Calculations with PBEsol in CP2K provide the lattice parameter a and formation energy of the 8 crystals of space group R-3m that contain fluorine compiled below.

<table>
<tr><th>crystal</th><th>a (Å)</th><th>formation energy (eV/atom)</th></tr>
<tr><td>KHF2</td><td>4.059</td><td>-2.321</td></tr>
<tr><td>CsNaF2</td><td>3.764</td><td>-2.580</td></tr>
<tr><td>AgHF2</td><td>3.723</td><td>-1.257</td></tr>
<tr><td>RbNaF2</td><td>3.623</td><td>-2.635</td></tr>
<tr><td>NaTlF2</td><td>3.539</td><td>-2.144</td></tr>
<tr><td>KNaF2</td><td>3.517</td><td>-2.693</td></tr>
<tr><td>NaHF2</td><td>3.487</td><td>-2.279</td></tr>
<tr><td>LiHF2</td><td>2.991</td><td>-2.363</td></tr>
</table>

Among the entries, the highest formation energy belongs to AgHF2, at -1.257 eV/atom, and the lowest to KNaF2, at -2.693 eV/atom. In this set, lattice parameter a and formation energy do not appear to be related in any clear way.